Computed distance to the site's neighbours and density of states near the Fermi level of point defects in crystals that contain titanium

Here you will find calculated values of the distance to the site's neighbours and density of states near the Fermi level for 8 point defects in crystals that contain titanium. The calculations were done with r2SCAN in VASP.

| crystal | crystal structure | defect | mean distance to neighbours (Å) | DOS within 0.4 eV of the Fermi level (states/eV per atom) |
|---|---|---|---|---|
| TiRu5W4 | P4/mmm | 12.5% Ta | 2.8041 | 0.84 |
| TiPt3 | P6_3/mmc | 8.33% Au | 2.7964 | 0.55 |
| ZrTi3N4 | Cmmm | 6.25% O | 2.2645 | 0.41 |
| HfTi2N3 | I4/mmm | Pb-doped, cell of 30 atoms | 2.3955 | 0.37 |
| Ti4CN3 | Cmmm | 16.7% F | 2.2953 | 0.33 |
| ZrTiCN | P4/mmm | Nb-doped, cell of 32 atoms | 2.2804 | 0.32 |
| Ti3SiC2 | P6_3/mmc | 8.33% N | 2.1279 | 0.31 |
| TiNbC2 | R-3m | 7.14% B | 2.2382 | 0.29 |

In most cases, a crystal whose density of states near the Fermi level is higher also has a distance to the site's neighbours that is larger, although there are exceptions. ZrTi3N4 with 6.25% O and Ti4CN3 with 16.7% F go against this tendency. The density of states near the Fermi level of ZrTi3N4 with 6.25% O (0.41 states/eV per atom) is higher than that of Ti4CN3 with 16.7% F (0.33 states/eV per atom), yet its distance to the site's neighbours (2.2645 Å) is smaller than the distance to the site's neighbours of Ti4CN3 with 16.7% F (2.2953 Å).